# Band gaps for crystals of space group R3

Calculated values of band gaps for 10 crystals of space group R3 follow. Method: PBE. Program: SIESTA 5.4.2. Geometries come from an earlier relaxation with LDA. The mean atomic mass requires no calculation beyond the formula.

<table>
<tr><th>crystal</th><th>band gap (eV)</th><th>mean atomic mass (u)</th></tr>
<tr><td>Sc3GaO6</td><td>4.4</td><td>30</td></tr>
<tr><td>Li2TaNbO6</td><td>3.5</td><td>38</td></tr>
<tr><td>Mg2TiGeO6</td><td>3.4</td><td>27</td></tr>
<tr><td>NaLiTaVO6</td><td>2.2</td><td>36</td></tr>
<tr><td>Ga2In2N3F3</td><td>0.9</td><td>47</td></tr>
<tr><td>Ga2In2Sb3F3</td><td>0.0</td><td>79</td></tr>
<tr><td>HfTiFe2O6</td><td>0.0</td><td>43</td></tr>
<tr><td>Ga2In2P3F3</td><td>0.0</td><td>52</td></tr>
<tr><td>Ga2In2As3F3</td><td>0.0</td><td>65</td></tr>
<tr><td>Ga2In2Bi3F3</td><td>0.0</td><td>105</td></tr>
</table>

The mean band gap is 0.2 eV among the 5 crystals that contain indium and 2.7 eV among the others. Where the mean atomic mass is higher, the band gap is usually smaller. Sc3GaO6 runs against this: its mean atomic mass is higher than that of Mg2TiGeO6 (30 u against 27 u), yet its band gap is larger (4.4 eV against 3.4 eV).